Table of maximum gap near the Fermi level and maximum atomic spin moment across aluminium vacancies

This memo covers 7 aluminium vacancies. Their maximum gap near the Fermi level and maximum atomic spin moment come from HSE06@PBE calculations run in GPAW and are given in the table that follows. Keep in mind that the geometries come from an earlier relaxation with PBEsol.

| crystal | crystal structure | defect | max. gap near the Fermi level (eV) | max. spin moment of an atom (μB) |
|---|---|---|---|---|
| Al3BN4 | P-42m | Al vacancy (site 2 of 2), +2.4% biaxial strain in the (001) plane, cell of 31 atoms | 2.284 | 0.2 |
| GaAl3N4 | Pmn2_1 | Al vacancy (site 2 of 3), cell of 31 atoms | 2.773 | 0.2 |
| AlN | wurtzite | Al vacancy, +2.4% biaxial strain in the (0001) plane, cell of 47 atoms | 2.876 | 0.2 |
| Al2AsPO8 | I-4 | Al vacancy, cell of 23 atoms | 3.028 | 0.5 |
| LaAlO3 | Cmcm | Al vacancy (site 1 of 2), cell of 29 atoms | 3.752 | 0.4 |
| Al2SiO5 | Pnma | Al vacancy (4-fold site), cell of 31 atoms | 4.345 | 0.5 |
| Al2O3 | C2/m | Al vacancy (4-fold site), cell of 29 atoms | 4.394 | 0.4 |

In most rows, a larger maximum gap near the Fermi level is paired with a larger maximum atomic spin moment. Treat this as a tendency, not a rule. The Al vacancy in Al2O3 and the Al vacancy in Al2AsPO8 go against this tendency. The maximum gap near the Fermi level of the Al vacancy in Al2O3 (4.394 eV) is larger than that of the Al vacancy in Al2AsPO8 (3.028 eV), yet its maximum atomic spin moment (0.4 μB) is smaller than the maximum atomic spin moment of the Al vacancy in Al2AsPO8 (0.5 μB). The largest maximum gap near the Fermi level in the table belongs to the Al vacancy in Al2O3, and the smallest maximum gap near the Fermi level belongs to the Al vacancy in Al3BN4. Averaged over the 4 crystals that contain oxygen, the maximum gap near the Fermi level is 3.880 eV, compared with 2.644 eV for the remaining crystals.